Calculations with VASP at the PBEsol level have now been completed for 13 films with (11-20) faces that contain sulfur, and the table gives their ionisation energy, electron affinity and band gap.

```
crystal,crystal structure,film,ionisation energy (eV),electron affinity (eV),band gap (eV)
Na3LiS4(11-20),P-6m2,4.3 Å,3.88,2.2,1.7
Cd2Pb3Te2S3(11-20),R3m,6.3 Å,4.60,4.3,0.3
CrCdTeS(11-20),P3m1,7.6 Å,4.65,4.4,0.2
NaYSO(11-20),P3m1,6.4 Å,4.71,2.1,2.6
ZnCd2Te2S(11-20),P3m1,6.5 Å,5.40,3.8,1.6
ZnIn4P4S(11-20),R3m,4.1 Å,5.41,3.7,1.7
Cd2HgS3(11-20),P3m1,6.2 Å,5.74,4.3,1.4
Cd5Se2S3(11-20),R3m,6.3 Å,5.77,4.1,1.6
Zn2Cd2TeS3(11-20),P3m1,4.0 Å,6.03,3.4,2.6
LiGaS2(11-20),–,"8 Å, S at the surface",6.08,4.0,2.1
MgZnSeS(11-20),P3m1,6.0 Å,6.09,3.4,2.7
MgCdS2(11-20),P3m1,6.1 Å,6.22,3.6,2.6
Hf2SN2(11-20),P6_3/mmc,5.3 Å,6.30,4.9,1.4
```

Crystals with a larger band gap mostly have a smaller electron affinity, though not in every case. Against this trend, MgCdS2(11-20) has a larger band gap than Na3LiS4(11-20) (2.6 eV and 1.7 eV), but its electron affinity of 3.6 eV is larger than the 2.2 eV of Na3LiS4(11-20). At 4.9 eV, the electron affinity of Hf2SN2(11-20) is the largest in the set, while NaYSO(11-20) comes lowest with 2.1 eV.